A comparison of volume per atom and shear modulus among crystals of space group Pmc2_1

This screening covered 9 crystals of space group Pmc2_1. Their volume per atom and shear modulus were computed with SevenNet-l3i5 in SevenNet 0.13.0 and are collected in the table. Mean atomic masses were not computed in this study but derived from the formulas.

<table>
<tr><th>crystal</th><th>volume per atom (Å³)</th><th>mean atomic mass (u)</th><th>shear modulus (GPa)</th></tr>
<tr><td>Cu2IBr</td><td>25.74</td><td>83.47</td><td>10.8</td></tr>
<tr><td>GaNi2Bi</td><td>16.70</td><td>99.02</td><td>23.2</td></tr>
<tr><td>NiPdSn2</td><td>18.46</td><td>100.63</td><td>17.0</td></tr>
<tr><td>MnCrAs2</td><td>14.65</td><td>64.19</td><td>53.6</td></tr>
<tr><td>ZrTi3Si4</td><td>15.72</td><td>43.40</td><td>80.2</td></tr>
<tr><td>Ru2AsP</td><td>14.89</td><td>77.01</td><td>41.3</td></tr>
<tr><td>Ni3PdSi4</td><td>12.96</td><td>49.35</td><td>44.9</td></tr>
<tr><td>PdPtSiGe</td><td>16.03</td><td>100.55</td><td>31.0</td></tr>
<tr><td>TaIr2MoSi2</td><td>14.72</td><td>119.58</td><td>58.1</td></tr>
</table>

Of all the crystals in the table, ZrTi3Si4 has the highest shear modulus (80.2 GPa) and Cu2IBr has the lowest shear modulus (10.8 GPa). Crystals with a higher shear modulus tend to have a smaller volume per atom, though not without exceptions. The rule does not hold for every pair. Although ZrTi3Si4 has the higher shear modulus (80.2 GPa, compared with 44.9 GPa for Ni3PdSi4), its volume per atom of 15.72 Å³ is larger than the 12.96 Å³ of Ni3PdSi4. For the other crystals the mean shear modulus is 29.2 GPa, whereas the 4 crystals that contain silicon average 53.5 GPa.